## Calculated density and minimum direct gap of crystals that contain hydrogen

Calculations with HSE06 in VASP 6.6.1 supply the density and minimum direct gap of the 6 crystals that contain hydrogen shown below.

| crystal | structure | density (g/cm³) | minimum direct gap (eV) |
|---|---|---|---|
| Na2InH4O4F | P4/nmm | 2.709 | 5.1 |
| Na2InH4ClO4 | P4/nmm | 2.718 | 5.2 |
| Na2InH4BrO4 | P4/nmm | 3.074 | 4.8 |
| Na2InH4IO4 | P4/nmm | 3.329 | 4.4 |
| SrGaSiH | P3m1 | 4.121 | 1.8 |
| GaHO2 | R-3m | 5.523 | 2.5 |

The density ranges from 2.709 g/cm³ for Na2InH4O4F to 5.523 g/cm³ for GaHO2. Crystals with a higher density tend, on the whole, to have a smaller minimum direct gap. Compare Na2InH4ClO4 and Na2InH4O4F: the density is higher for Na2InH4ClO4 (2.718 g/cm³ against 2.709 g/cm³), whereas the minimum direct gap of Na2InH4ClO4 is larger (5.2 eV against 5.1 eV). This does not follow the tendency.